# On the minimum direct gap and formation energy of crystals that contain silicon

The table below lists the minimum direct gap and formation energy of 8 crystals that contain silicon, as they were calculated with PBEsol in GPAW. Unlike the other columns, the mean atomic mass was not calculated but taken from the chemical formula.

```
crystal    structure  mean atomic mass (u)  minimum direct gap (eV)  formation energy (eV/atom)
Lu2Si2O7        C2/m                 47.10                     4.62                     -3.2242
SiGe3           P3m1                 61.49                     0.22                      0.0296
MgSiO3          Pnma                 20.08                     5.92                     -2.7084
SiGeO4          P6_3                 27.45                     4.24                     -2.1591
SiSn            Amm2                 73.40                     0.27                      0.1225
Si3Ge5         P-43m                 55.93                     0.45                      0.0195
Si7Ge3           R3m                 41.45                     0.92                      0.0173
ZnCdSi2O6         Cm                 33.00                     1.40                     -2.0081
```

The formation energy and the minimum direct gap largely ran against each other: a higher formation energy usually came with a smaller minimum direct gap. An exception was found in MgSiO3 and Lu2Si2O7. Although the formation energy was higher for MgSiO3 (-2.7084 eV/atom) than for Lu2Si2O7 (-3.2242 eV/atom), the minimum direct gap of MgSiO3 was larger: 5.92 eV against 4.62 eV. Averaged over the 4 crystals that contain oxygen, the formation energy came to -2.5250 eV/atom, against 0.0472 eV/atom for the remaining crystals. The formation energy ranged from -3.2242 eV/atom for Lu2Si2O7 to 0.1225 eV/atom for SiSn.